The table lists the mean nearest-neighbour distance and net spin moment per atom of 6 films that contain aluminium. All values were calculated with PBE in VASP.

\begin{tabular}{lrrrr}
\hline
crystal & crystal structure & film & mean nearest-neighbour distance (Å) & net moment per atom (μB) \\
\hline
AlCo2B(110) & – & 8 Å, B at the surface & 2.195 & 0.348 \\
Ti5Al9Co6(100) & – & 10 Å, Co at the surface & 2.501 & 0.024 \\
AlCoCu(11-20) & P3m1 & 6.7 Å & 2.428 & 0.488 \\
Al4Co(10-11) & R-3m & 4.9 Å & 2.465 & 0.176 \\
AlCo(100) & Pmmn & 9.4 Å & 2.429 & 0.209 \\
AlCo2Cu2(001) & I4/mmm & 14.6 Å & 2.459 & 0.279 \\
\hline
\end{tabular}

The net spin moment per atom and the mean nearest-neighbour distance tend to move in opposite directions. A larger net spin moment per atom mostly goes with a smaller mean nearest-neighbour distance. One exception is AlCoCu(11-20). It has a larger net spin moment per atom than AlCo2B(110) (0.488 μB against 0.348 μB), but a larger mean nearest-neighbour distance (2.428 Å against 2.195 Å). The mean nearest-neighbour distance ranges from 2.195 Å for AlCo2B(110) to 2.501 Å for Ti5Al9Co6(100).